### Table of volume per atom and density for crystals that contain phosphorus

This table gives volume per atom and density for 14 crystals that contain phosphorus. Calculations done in UPET 0.3.1 at the PET-MAD-S 1.6 level. The mean atomic mass column comes from the formula, not from the calculations.

| crystal | structure | volume per atom (Å³) | density (g/cm³) | mean atomic mass (u) |
|---|---|---|---|---|
| Hf2ZnGeP4 | I-4 | 22.84 | 5.6 | 77.4 |
| Ba2SrP2O8 | R-3m | 14.15 | 5.0 | 42.5 |
| Ga5Sb3P2 | R3m | 25.34 | 5.1 | 77.6 |
| Y4PTe3 | Pm-3m | 27.62 | 5.8 | 96.2 |
| Al4Tl4Sb3AsP4 | P3m1 | 27.32 | 5.7 | 93.1 |
| In3As2P | C222_1 | 27.48 | 5.3 | 87.5 |
| CdP2 | Pna2_1 | 23.38 | 4.1 | 58.1 |
| AlIn2SbP2 | P3m1 | 26.59 | 4.6 | 73.4 |
| AlIn3P4 | Cm | 24.31 | 4.2 | 61.9 |
| Nb4P3C | Pmmm | 15.14 | 6.5 | 59.6 |
| ScP | rock salt | 18.88 | 3.3 | 38.0 |
| Al4PN3 | Pm | 12.50 | 3.0 | 22.6 |
| In5SbAs3P | R3m | 29.07 | 5.4 | 95.2 |
| Ga2In2As3P | Cm | 24.96 | 5.2 | 78.1 |

For volume per atom, In5SbAs3P is at the top with 29.07 Å³ and Al4PN3 at the bottom with 12.50 Å³. Sorting by mean atomic mass roughly sorts by volume per atom too. A higher mean atomic mass mostly goes with a larger volume per atom. Compare Hf2ZnGeP4 and AlIn3P4. Hf2ZnGeP4 has the higher mean atomic mass, 77.4 u against 61.9 u. But its volume per atom is smaller, 22.84 Å³ against 24.31 Å³. 4 crystals contain arsenic. Their mean volume per atom is 27.21 Å³. The others average 21.07 Å³.